Below are volume per atom, bulk modulus, shear modulus and Debye temperature of 14 crystals that contain germanium, all computed with PET-OMat-S in UPET.

```
crystal        structure  volume per atom (Å³)  bulk modulus (GPa)  shear modulus (GPa)  elastic Debye temperature (K)
CaGe2             I4/mmm                 22.57                50.9                   11                         186.33
Li4SiGeSe6            Cm                 24.05                28.7                   14                         229.36
CoNi2Ge6          I4/mmm                 15.36               119.3                   31                         279.52
Pd4Si3Ge          Cmc2_1                 15.47               135.2                   48                         331.04
La2Ni4Si3Ge         Amm2                 16.63               112.9                   52                         364.70
Zn2SiGeP4            I-4                 19.89                77.9                   54                         462.39
Pt4Si3Ge            P2_1                 15.75               153.9                   56                         283.09
Si3Ge              P-4m2                 21.13                79.9                   57                         512.92
Mn6GaGe           P4/mmm                 12.18               142.5                   61                         397.46
CoNi6IrSi4Ge4         Pm                 13.17               156.8                   63                         399.43
TmFe2SiGe           I4mm                 15.18               132.6                   66                         376.40
CoMoGe2             P2_1                 14.35               157.7                   68                         383.23
TiCo6Si5Ge         P-6m2                 11.95               198.6                  126                         632.08
Si2GeC3           P6_3mc                 11.03               194.5                  166                         933.56
```

Of all entries, Si2GeC3 has the highest Debye temperature (933.56 K) and CaGe2 the lowest (186.33 K). As Debye temperature rises, shear modulus mostly rises too. Against this tendency, the Debye temperature of Zn2SiGeP4 exceeds that of TmFe2SiGe (462.39 K against 376.40 K), while its shear modulus is lower: 54 GPa against 66 GPa.